On the lattice parameter a, lattice parameter b and band gap of crystals of space group Fddd that contain sulfur

The table lists the lattice parameter a, lattice parameter b and band gap of 8 crystals of space group Fddd that contain sulfur, calculated with PBE in VASP. Unlike the other columns, the mean atomic mass is taken from the formula, not from the calculations.

| crystal | a (Å) | b (Å) | band gap (eV) | mean atomic mass (u) |
|---|---|---|---|---|
| K2AgSbS4 | 6.462 | 13.7464 | 1.51 | 54.51 |
| K2TaAgS4 | 5.971 | 13.5234 | 2.49 | 61.91 |
| K2NbAgS4 | 5.943 | 13.5067 | 2.16 | 50.90 |
| K2VAgS4 | 5.813 | 13.2370 | 1.31 | 45.66 |
| Ag2SO4 | 5.658 | 11.7967 | 1.22 | 44.54 |
| Rb2Pd3S4 | 6.220 | 10.9398 | 1.25 | 68.72 |
| Na2SO4 | 5.934 | 9.9566 | 4.95 | 20.29 |
| LiAuS | 9.011 | 9.1418 | 1.58 | 78.66 |

No crystal here exceeds Na2SO4 in band gap, and none falls below Ag2SO4. The table shows no clear relation between lattice parameter a and band gap. A nearly equal lattice parameter a, 5.943 Å for K2NbAgS4 and 5.934 Å for Na2SO4, does not mean a similar band gap. The values are 2.16 eV and 4.95 eV.